A table of crystals that contain carbon and their density and mean nearest-neighbour distance

We calculated the density and mean nearest-neighbour distance for 13 crystals that contain carbon with PET-OMAD-S in UPET, and the results are listed below. The mean atomic mass in the table is not a result of the calculations. It follows directly from the chemical formula.

```
crystal      structure  density (g/cm³)  mean nearest-neighbour distance (Å)  mean atomic mass (u)
Ta6VC7            Immm           13.566                               2.1833                  87.2
TaNb3C4          Pm-3m            9.577                               2.2243                  63.5
PbC3             P-4m2            8.620                               1.8618                  60.8
Ti3Ta2Nb3C4       P3m1            8.607                               2.1444                  69.4
Nb2CN           P4/nmm            8.136                               2.1759                  53.0
GeSn3C2         P6_3mc            6.454                               2.2621                  75.5
Si3Ge2PbC2        P3m1            5.894                               2.1647                  57.6
MoSiC2           P-4m2            5.345                               1.9232                  37.0
TiNbAlC          P-3m1            5.344                               2.3141                  44.9
Si3GeSn2C4        P3m1            5.107                               2.0162                  44.2
GeSnC14          P-4m2            4.970                               1.6618                  22.5
Sc2BC2          I4/mmm            3.597                               1.7740                  24.9
BPC2              Pmm2            3.317                               1.7017                  16.5
```

Crystals with a higher density mostly have a higher mean atomic mass as well. The trend is not followed by PbC3 and GeSn3C2. The density of PbC3 is higher (8.620 g/cm³, against 6.454 g/cm³ for GeSn3C2), while the mean atomic mass of PbC3, at 60.8 u, is lower than the 75.5 u of GeSn3C2. You might expect the crystal with heavier atoms to be denser. For GeSn3C2 and PbC3 it goes the other way, because the atoms of GeSn3C2 take up more room (19.42 Å³ against 11.71 Å³). Density is simply mean atomic mass divided by volume per atom, so the volume wins here. The density runs from 3.317 g/cm³ for BPC2 up to 13.566 g/cm³ for Ta6VC7.